Crystals that contain sodium: calculated formation energy and Debye temperature

Listed below are 15 crystals that contain sodium together with their formation energy and Debye temperature. These values were obtained from calculations with MACE-MPA-0 performed in MACE 0.3.16.

| crystal | structure | formation energy (eV/atom) | elastic Debye temperature (K) |
|---|---|---|---|
| Rb2NaTi2AgO6 | C2 | −2.333 | 287.06 |
| NaLaZr2O6 | P4/mmm | −3.255 | 505.83 |
| Na3SbO4 | P-43n | −1.689 | 305.50 |
| NaLaRu2O6 | Imm2 | −1.839 | 371.78 |
| Na4SiGeO6 | Cm | −2.206 | 450.94 |
| Na3LiBr4 | P-43m | −1.651 | 98.40 |
| NaLiAg8Cl10 | P-1 | −0.799 | 135.39 |
| Na2Al3AgO6 | C2/c | −2.401 | 601.43 |
| BaNa2S2 | P-3m1 | −1.475 | 300.68 |
| NaLiTa2O6 | Cmmm | −2.793 | 563.74 |
| NaLiAl2O4 | Pc | −2.771 | 615.17 |
| Na7LiSe4 | P-43m | −1.088 | 275.39 |
| NaLiAl2S4 | C222_1 | −1.224 | 293.64 |
| NaLiTa2O6 | R32 | −2.819 | 511.78 |
| NaInO | P4/mmm | −1.046 | 352.57 |

The Debye temperature and the formation energy tended to move in opposite directions: where the Debye temperature was higher, the formation energy was usually lower. A comparison of NaInO and Rb2NaTi2AgO6 gave a contrary result: NaInO had a higher Debye temperature (352.57 K, against 287.06 K for Rb2NaTi2AgO6), but its formation energy was higher (−1.046 eV/atom, against −2.333 eV/atom). The tendency was also broken by Na2Al3AgO6, whose Debye temperature of 601.43 K was higher than the 505.83 K of NaLaZr2O6, even though its formation energy was higher, at −2.401 eV/atom compared with −3.255 eV/atom for NaLaZr2O6.

Whether all of these crystals could be prepared was not shown by the calculations, and several existed only in theory.